Listed below are 9 films with (11-20) faces with their ionisation energy and minimum direct gap, calculated in CP2K at the LDA level. The crystal structures were relaxed beforehand with PBE.

```
crystal            crystal structure             film  ionisation energy (eV)  minimum direct gap (eV)
Y2O3(11-20)                    P-3m1            9.2 Å                     4.6                      2.7
SiGe(11-20)                     P3m1  6.0 Å, H-capped                     4.6                      1.5
ScGaN2(11-20)                   P3m1           10.2 Å                     4.7                      1.8
Ga5As2P3(11-20)                  R3m            5.9 Å                     5.4                      0.6
Al2Ga2AsP3(11-20)                R3m            5.9 Å                     5.6                      0.5
Al2AsP(11-20)                    R3m            7.9 Å                     5.6                      1.5
Cd3SeS2(11-20)                  P3m1            8.5 Å                     6.0                      1.4
Zn3CdO4(11-20)                  P3m1            6.7 Å                     6.3                      1.1
ScGaO3(11-20)                    R-3            7.8 Å                     6.9                      2.9
```

Within this table, knowing the minimum direct gap of a crystal does not indicate its ionisation energy.